# Calculated band gaps of crystals that contain oxygen

For 11 crystals that contain oxygen, the table lists band gaps. These are calculated values, obtained with SCAN in VASP. Bear in mind that the structures were relaxed with a different method, PBEsol, before these runs. The mean atomic mass isn't a calculated result, of course: it follows directly from the formula.

```
crystal            band gap (eV)  mean atomic mass (u)
AlCoO3 (R-3)                 2.6                 26.78
TiMnO3 (R3c)                 1.1                 30.16
ZnGeO3 (Cm)                  0.0                 37.20
CaCuSO (Pmmm)                0.0                 37.92
TiAl2BiO6 (R32)              0.0                 40.68
TaNbMnO6 (P4_2nm)            1.0                 47.20
SnAsO3 (Fm-3m)               0.6                 48.33
HfTiO4 (I4_1md)              2.7                 48.39
CrOsW2O12 (Imm2)             0.0                 50.12
GaAgO2 (R3m)                 0.7                 52.40
Ba2TaBiO6 (Pmm2)             2.1                 76.06
```

The band gap does not follow the mean atomic mass in any clear way in this set. Compare SnAsO3 and HfTiO4: nearly equal in mean atomic mass (48.33 u, 48.39 u), yet clearly apart in band gap (0.6 eV, 2.7 eV).